### Calculated substitution energy, density of states near the Fermi level and distance to the site's neighbours of point defects in crystals that contain tantalum

Using the unnamed code at the r2SCAN+D3(BJ) level, we calculated the substitution energy, density of states near the Fermi level and distance to the site's neighbours of 6 point defects in crystals that contain tantalum. The results are tabulated below.

```
crystal    crystal structure                      defect  substitution energy (eV)  DOS within 0.4 eV of the Fermi level (states/eV per atom)  mean distance to neighbours (Å)
TaMoSe2S2              P-6m2   P-doped, cell of 24 atoms                     2.217                                                       0.37                            2.448
Ta2Si                 I4/mcm  Mo-doped, cell of 24 atoms                     0.473                                                       0.56                            2.991
Ta2Se3S                 P3m1  Br-doped, cell of 24 atoms                    -0.621                                                       0.51                            2.717
TiTaCN                   R3m   V-doped, cell of 52 atoms                     1.479                                                       0.32                            2.156
TaS2                    R-3m  Bi-doped, cell of 24 atoms                     2.599                                                       0.46                            2.946
BaSrTa2O6             P4/mmm   F-doped, cell of 40 atoms                     1.780                                                       0.26                            2.133
```

On the whole, the density of states near the Fermi level tends to rise with the distance to the site's neighbours. Compare Bi-doped TaS2 with Br-doped Ta2Se3S: the former has the larger distance to the site's neighbours, at 2.946 Å against 2.717 Å, but its density of states near the Fermi level of 0.46 states/eV per atom is lower than the 0.51 states/eV per atom of Br-doped Ta2Se3S. In terms of density of states near the Fermi level, the extremes are Mo-doped Ta2Si (0.56 states/eV per atom) and F-doped BaSrTa2O6 (0.26 states/eV per atom).

All defects are treated as neutral. Their energies refer to atoms exchanged with the pure elements.